Calculated values of outward shift of the neighbours, maximum shift of a host atom and defect formation energy for 13 oxygen vacancies follow. Method: SevenNet-l3i5. Program: SevenNet.

```
crystal    crystal structure                                                                               defect  mean outward shift of neighbours (Å)  max. shift of a host atom (Å)  defect formation energy (eV)
Zn5CdO6                 Pmm2                                            O vacancy (site 1 of 4), cell of 23 atoms                                -0.182                          0.470                           3.4
Zn3AlInO6                R3m                                            O vacancy (site 6 of 6), cell of 32 atoms                                -0.174                          0.327                           4.3
HfTiO4                  P2_1                                            O vacancy (site 4 of 4), cell of 23 atoms                                 0.100                          0.281                           5.3
Sc2Si2O7                C2/m                                            O vacancy (site 3 of 3), cell of 32 atoms                                -0.251                          0.251                           6.5
Sr2PdO3                 Immm  O vacancy (next to 1 Pd), +3.6% biaxial strain in the (001) plane, cell of 29 atoms                                -0.003                          0.221                           3.2
ScTaO4                  Cmmm                                  O vacancy (next to 1 Sc and 2 Ta), cell of 23 atoms                                 0.135                          0.190                           6.0
K2TaNbO6                  Cm                                            O vacancy (site 2 of 4), cell of 29 atoms                                 0.073                          0.189                           5.4
BaSrO2                  C2/m               O vacancy, −3.6% biaxial strain in the (11-20) plane, cell of 35 atoms                                 0.109                          0.188                           5.4
LuScTa2O8                 C2                                            O vacancy (site 2 of 4), cell of 23 atoms                                -0.022                          0.186                           6.2
ZrHf3O8                 Amm2                                            O vacancy (site 4 of 6), cell of 23 atoms                                -0.071                          0.167                           6.2
ZrO2                  P2_1/c                                            O vacancy (3-fold site), cell of 23 atoms                                 0.005                          0.120                           6.4
YTaO4                   P2/c                                            O vacancy (3-fold site), cell of 23 atoms                                 0.023                          0.083                           6.9
MgZnO2                  P3m1                                            O vacancy (site 1 of 6), cell of 47 atoms                                 0.044                          0.045                           6.7
```

The defect formation energy mostly falls as the maximum shift of a host atom rises, being lower in crystals whose maximum shift of a host atom is larger. Against this, the O vacancy in Sc2Si2O7 has a larger maximum shift of a host atom than the O vacancy in BaSrO2 (0.251 Å against 0.188 Å) but a higher defect formation energy (6.5 eV against 5.4 eV).

The O vacancy in Zn3AlInO6 is also an exception: its maximum shift of a host atom is larger than that of the O vacancy in Sr2PdO3 (0.327 Å against 0.221 Å), yet its defect formation energy, 4.3 eV, is higher than the 3.2 eV of the O vacancy in Sr2PdO3. Of these crystals, the O vacancy in YTaO4 has the highest defect formation energy, at 6.9 eV, and the O vacancy in Sr2PdO3 the lowest defect formation energy, at 3.2 eV. Each defect is neutral, and its energy is for exchange of atoms with the pure elements.